Calculated volume per atom and maximum zone-centre phonon frequency without LO shift for crystals that contain oxygen

The following table gives the volume per atom and maximum zone-centre phonon frequency without LO shift of 11 crystals that contain oxygen. The values are results of rVV10 calculations carried out in VASP 6.6.1.

| crystal | structure | volume per atom (Å³) | max. phonon at Γ, no LO shift (cm⁻¹) |
|---|---|---|---|
| Pb2TeO | P-4m2 | 27.69 | 130.7 |
| Pb2SeO | P-4m2 | 25.07 | 156.3 |
| SnO | P4/nmm | 18.70 | 428.4 |
| ZnSnO2 | P4mm | 17.35 | 503.4 |
| HgO | C2/c | 17.15 | 507.2 |
| CuSnO2 | P4mm | 15.78 | 514.5 |
| HgO | Pnma | 17.14 | 520.8 |
| WO3 | ReO3 type | 14.25 | 562.3 |
| Ca2TiSnO6 | P4mm | 13.65 | 802.4 |
| CO2 | rutile | 13.63 | 2304.3 |
| H4CN2O | P-42_1m | 8.72 | 3467.8 |

Sorting the table by volume per atom shows the maximum zone-centre phonon frequency without LO shift decreasing for the most part. A departure from this is found for HgO (Pnma) and CuSnO2. Although the volume per atom of HgO (Pnma) is larger (17.14 Å³ versus 15.78 Å³), its maximum zone-centre phonon frequency without LO shift is higher (520.8 cm⁻¹ versus 514.5 cm⁻¹). Ca2TiSnO6 and CO2 have almost the same volume per atom (13.65 Å³ and 13.63 Å³) but a clearly different maximum zone-centre phonon frequency without LO shift (802.4 cm⁻¹ and 2304.3 cm⁻¹). The highest maximum zone-centre phonon frequency without LO shift belongs to H4CN2O (3467.8 cm⁻¹) and the lowest to Pb2TeO (130.7 cm⁻¹).